**Computed effective electron mass and minimum direct gap for a set of crystals that contain scandium**

The table below lists the effective electron mass and minimum direct gap of 9 crystals that contain scandium, all calculated with PBE in FLEUR MaX-R8.1.

```
crystal	structure	electron mass (mₑ)	minimum direct gap (eV)
ScInO3	R3c	0.39	2.7
Y2Sc3GaN6	C2/m	0.29	1.4
YScInN3	Pmmm	0.35	1.0
Sc2SeO2	I4/mmm	2.99	2.0
YSc2InN4	P4mm	0.27	0.4
Sc2AlInN4	P2/m	0.52	1.5
YSc2GaN4	P4/mmm	0.22	0.3
YSc2AlN4	P2/m	0.22	0.3
RbCaScN2	P-4m2	0.41	1.1
```

A mean effective electron mass of 0.27 mₑ for the 5 crystals that contain yttrium stands against 1.08 mₑ for all the others. In most rows, effective electron mass and minimum direct gap move together: a larger effective electron mass usually comes with a larger minimum direct gap. The rule does not hold for every pair. Sc2AlInN4 has a larger effective electron mass than ScInO3 (0.52 mₑ against 0.39 mₑ), yet a smaller minimum direct gap (1.5 eV against 2.7 eV).